## Computed maximum atomic spin moment and gap between filled and empty levels in point defects in crystals that contain oxygen

We calculated the maximum atomic spin moment and gap between filled and empty levels of 8 point defects in crystals that contain oxygen with r2SCAN+D3(BJ) in the unnamed code and give the results in the table. The crystal structures were relaxed beforehand with r2SCAN, a different method from the one used for these values.

<table>
<tr><th>crystal</th><th>crystal structure</th><th>defect</th><th>max. spin moment of an atom (μB)</th><th>gap between filled and empty levels (eV)</th></tr>
<tr><td>GaCuW2O8</td><td>P2</td><td>6.25% N</td><td>0.462</td><td>0.000</td></tr>
<tr><td>Sr3As2O8</td><td>R-3m</td><td>Ge-doped, cell of 26 atoms</td><td>0.218</td><td>0.000</td></tr>
<tr><td>Y2Sc4O9</td><td>R3</td><td>Y vacancy (7-fold site), cell of 59 atoms</td><td>0.653</td><td>0.000</td></tr>
<tr><td>Ba2LaTaO6</td><td>R-3</td><td>Ta interstitial, cell of 31 atoms</td><td>0.178</td><td>0.649</td></tr>
<tr><td>MgCdSn2O6</td><td>R3</td><td>V-doped, cell of 40 atoms</td><td>0.786</td><td>0.780</td></tr>
<tr><td>Mg3ZnO4</td><td>Pm-3m</td><td>Cu-doped, cell of 32 atoms</td><td>0.687</td><td>0.821</td></tr>
<tr><td>ZnSiO3</td><td>Imm2</td><td>P-doped, cell of 50 atoms</td><td>0.292</td><td>1.065</td></tr>
<tr><td>MgSc2GeO6</td><td>P2_1/c</td><td>P-doped, cell of 40 atoms</td><td>0.328</td><td>1.422</td></tr>
</table>

Knowing the maximum atomic spin moment of a crystal in this set says little about its gap between filled and empty levels. The 3 crystals that contain magnesium have a mean gap between filled and empty levels of 1.008 eV, the others one of 0.343 eV.